### Computed maximum atomic spin moments of crystals that contain manganese

The table summarizes the maximum atomic spin moments computed for 7 crystals that contain manganese, using the LDA method as implemented in CP2K 2026.2. All calculations were carried out on structures previously relaxed with PBEsol. Mean atomic masses were obtained from the formulae rather than from the calculations.

```
crystal  structure  mean atomic mass (u)  max. spin moment of an atom (μB)
MnTe          R-3m                  91.3                               4.4
MnSe     NiAs type                  67.0                               4.2
MnTe2         Pa-3                 103.4                               3.6
MnFeAs      P4/nmm                  61.9                               3.4
MnPbO4        Cmmm                  54.4                               2.9
MnFeGe    P6_3/mmc                  61.1                               2.6
MnO2        rutile                  29.0                               2.6
```

In most cases, the maximum atomic spin moment is larger where the mean atomic mass is higher. One counterexample is found in MnTe2, whose mean atomic mass is higher than that of MnTe (103.4 u against 91.3 u) while its maximum atomic spin moment is smaller (3.6 μB against 4.4 μB). A close match in mean atomic mass between MnFeAs (61.9 u) and MnFeGe (61.1 u) is not reflected in the maximum atomic spin moment, which amounts to 3.4 μB and 2.6 μB, respectively.